**Indium vacancies: calculated outward shift of the neighbours and defect formation energy**

Listed are 11 indium vacancies with their outward shift of the neighbours and defect formation energy, as calculated by PBEsol in VASP.

```
crystal     crystal structure                                                                 defect  mean outward shift of neighbours (Å)  defect formation energy (eV)
AlInO3                   C2/m                                           In vacancy, cell of 29 atoms                                   0.2                         9.289
AlGaIn2O6               P-6m2                                           In vacancy, cell of 29 atoms                                   0.2                         8.925
AlIn3O6                    R3                             In vacancy (site 1 of 3), cell of 39 atoms                                   0.2                         8.401
ScAl3In2N6               P31m                                           In vacancy, cell of 35 atoms                                   0.0                         6.222
In3BiO6                    R3                             In vacancy (site 3 of 3), cell of 29 atoms                                   0.3                         5.184
Sc2Al2InN5               R-3m                                           In vacancy, cell of 39 atoms                                   0.1                         4.192
InAgS2                  I-42d                                           In vacancy, cell of 31 atoms                                  -0.1                         4.004
Zn2InCuSe4              I-42m                                           In vacancy, cell of 31 atoms                                  -0.2                         3.047
AlInAs2                 P-4m2  In vacancy, −2.4% biaxial strain in the (001) plane, cell of 31 atoms                                  -0.4                         2.817
In3Sb2As                 P3m1                   In vacancy (next to 3 As and 1 Sb), cell of 23 atoms                                  -0.3                         2.784
InSb                     Cmcm                             In vacancy (site 1 of 2), cell of 23 atoms                                  -0.1                         0.870
```

Of the crystals listed, the In vacancy in In3BiO6 has the largest outward shift of the neighbours, at 0.3 Å, and the In vacancy in AlInAs2 the smallest, at -0.4 Å. The outward shift of the neighbours and the defect formation energy tend to rise together, with a larger outward shift of the neighbours usually accompanied by a higher defect formation energy.

An exception is seen for the In vacancy in In3BiO6 and the In vacancy in AlInO3: the In vacancy in In3BiO6 has the larger outward shift of the neighbours of the two (0.3 Å against 0.2 Å), yet its defect formation energy is lower (5.184 eV against 9.289 eV). The 4 crystals that contain oxygen have a mean outward shift of the neighbours of 0.2 Å, the others one of -0.1 Å.

Defect energies are given for neutral defects, with atoms exchanged with the pure elements.